## Tellurium vacancies in crystals that contain selenium: calculated maximum shift of a host atom, defect formation energy and outward shift of the neighbours

Below are maximum shift of a host atom, defect formation energy and outward shift of the neighbours for 16 tellurium vacancies in crystals that contain selenium. All numbers come from PET-OMat-S+D3(BJ) calculations run in UPET 0.3.1.

| crystal | crystal structure | defect | max. shift of a host atom (Å) | defect formation energy (eV) | mean outward shift of neighbours (Å) |
|---|---|---|---|---|---|
| Ga8Te3Se3S2 | P3m1 | Te vacancy (site 1 of 3), cell of 47 atoms | 0.549 | 1.4 | −0.53 |
| Zn6Te5Se | P3m1 | Te vacancy (site 1 of 5), cell of 35 atoms | 0.851 | 3.1 | −0.49 |
| In2TeSe | R3m | Te vacancy, cell of 27 atoms | 0.509 | 1.5 | −0.43 |
| Cd2TeSe | P3m1 | Te vacancy, +1.5% biaxial strain in the (0001) plane, cell of 35 atoms | 0.768 | 2.5 | −0.38 |
| Ga4Te2SeS | P3m1 | Te vacancy (site 1 of 2), cell of 31 atoms | 0.410 | 2.0 | −0.38 |
| Mg3TeSeS | P3m1 | Te vacancy, cell of 53 atoms | 0.593 | 2.6 | −0.36 |
| Cd8Te6SeS | Pmm2 | Te vacancy (site 1 of 3), cell of 31 atoms | 0.906 | 2.4 | −0.30 |
| GeSnBi4Te4Se4 | – | Te vacancy (site 4 of 4), sheet, cell of 27 atoms | 0.450 | 1.9 | −0.21 |
| Bi3Te2Se | P3m1 | Te vacancy (site 4 of 4), cell of 35 atoms | 0.296 | 1.9 | −0.18 |
| BiSb3Te4Se2 | Cm | Te vacancy (site 1 of 4), cell of 29 atoms | 0.322 | 1.6 | −0.17 |
| Bi4Te3Se3 | R3m | Te vacancy (site 1 of 3), cell of 29 atoms | 0.182 | 1.7 | −0.15 |
| Sb2Te2Se | P1 | Te vacancy (site 1 of 4), cell of 29 atoms | 0.247 | 1.4 | −0.14 |
| Bi2Sb4Te7Se2 | Cm | Te vacancy (site 2 of 7), cell of 29 atoms | 0.405 | 1.7 | −0.12 |
| Sb4Te5Se | R-3m | Te vacancy (site 1 of 3), cell of 29 atoms | 0.189 | 1.7 | −0.11 |
| Sb2TeSe2 | R3m | Te vacancy, +2% biaxial strain in the (0001) plane, cell of 34 atoms | 0.173 | 1.7 | −0.11 |
| Sb6Te8Se | Cm | Te vacancy (site 5 of 8), cell of 29 atoms | 0.178 | 1.4 | −0.10 |

The maximum shift of a host atom mostly runs against the outward shift of the neighbours here, with some exceptions. The Te vacancy in Cd8Te6SeS and the Te vacancy in Ga8Te3Se3S2 go against this: the Te vacancy in Cd8Te6SeS has the larger outward shift of the neighbours (−0.30 Å against −0.53 Å), yet its maximum shift of a host atom is larger, 0.906 Å against 0.549 Å. Compare the Te vacancy in Mg3TeSeS with the Te vacancy in In2TeSe as well. The outward shift of the neighbours of the Te vacancy in Mg3TeSeS is larger (−0.36 Å vs −0.43 Å), while the maximum shift of a host atom of the Te vacancy in Mg3TeSeS is larger (0.593 Å vs 0.509 Å). At −0.10 Å, the outward shift of the neighbours of the Te vacancy in Sb6Te8Se is the largest in the set, while the Te vacancy in Ga8Te3Se3S2 sits at the bottom with −0.53 Å. Mean outward shift of the neighbours: −0.12 Å for the 6 crystals that contain antimony, −0.34 Å for all others. Neutral defects only. Atoms are exchanged with the pure elements in computing the energies.